**Crystals of 5 elements, calculated band gaps**

The table below gives the band gaps of 12 crystals of 5 elements, which I calculated with optB88-vdW in VASP. Structural relaxation was done separately, with PBE, before these runs. The mean atomic mass column comes from the formula alone, not from the calculations.

```
crystal        structure  band gap (eV)  mean atomic mass (u)
Ba4ZrHfSn2O12     I4/mmm          1.958                 62.42
Y2Sc2AlIn3N8          P2          1.115                 46.95
TiAlRuBiO6            R3          1.208                 48.09
Pb4TeSeSO           P2/m          0.000                135.43
Ge3PbTe2SeS         Pmm2          0.198                 98.92
GePb3Te2SeS         Pmm2          0.608                132.56
Na12CuAgAu2O8       Amm2          1.489                 40.38
NaLiSi2Ge2N6          Cm          3.357                 26.28
Ge2Pb2Te2SeS        Pmm2          0.313                115.74
Y2Sc2AlInN6           C2          1.152                 41.13
Ni2PdRuSi2Ge2         Pm          0.000                 65.79
Y2ScAl2In3N8        Cmm2          0.249                 45.83
```

Averaged over the 4 crystals that contain selenium, the band gap is 0.280 eV. For the rest it is 1.316 eV. Where the band gap is larger, the mean atomic mass tends to be lower.

Ba4ZrHfSn2O12 and Y2Sc2AlInN6 go against this: Ba4ZrHfSn2O12 has the larger band gap of the two (1.958 eV against 1.152 eV), yet its mean atomic mass is higher (62.42 u against 41.13 u). I see the same kind of exception when comparing GePb3Te2SeS with Ni2PdRuSi2Ge2. The band gap of GePb3Te2SeS is larger, 0.608 eV against 0.000 eV, yet the mean atomic mass of GePb3Te2SeS is higher, 132.56 u against 65.79 u for Ni2PdRuSi2Ge2.